## Point defects in crystals that contain aluminium: calculated defect formation energy and outward shift of the neighbours

The following table summarises the defect formation energy and outward shift of the neighbours obtained so far for 8 point defects in crystals that contain aluminium. Every value comes from a calculation with PBE+D3(BJ), run in the unnamed code.

| crystal | crystal structure | defect | defect formation energy (eV) | mean outward shift of neighbours (Å) |
|---|---|---|---|---|
| Al2TeSe | R3m | Se-on-Te antisite, cell of 52 atoms | -0.87 | -0.091 |
| Al2SeS | P-6m2 | S-on-Al antisite (next to 1 Al and 3 Se), cell of 72 atoms | 2.13 | 0.041 |
| Al3Ga5Se8 | P3m1 | Al vacancy (site 1 of 3), cell of 47 atoms | 2.36 | -0.303 |
| Al4Se3S | P3m1 | Al vacancy (site 2 of 4), cell of 31 atoms | 2.49 | -0.664 |
| NaAlTe2 | Amm2 | Al-on-Te antisite (4-fold site), cell of 36 atoms | 2.52 | -0.031 |
| Al6Se5S | Cm | Se vacancy (site 1 of 5), cell of 35 atoms | 3.12 | -0.303 |
| AlB2PN2 | Cm | Al vacancy, cell of 35 atoms | 5.42 | 0.026 |
| Al2GaInN4 | P-42m | In vacancy, cell of 31 atoms | 5.88 | 0.022 |

- Within this set, the defect formation energy does not follow the outward shift of the neighbours in any recognisable way.
- For the rest of the table the mean defect formation energy is 4.61 eV, whereas for the 5 crystals that contain selenium it is 1.85 eV.
- Among these crystals, the In vacancy in Al2GaInN4 has the highest defect formation energy, at 5.88 eV, while the Se-on-Te antisite in Al2TeSe has the lowest, at -0.87 eV.

The defects are neutral, and their energies refer to atoms exchanged with the pure elements.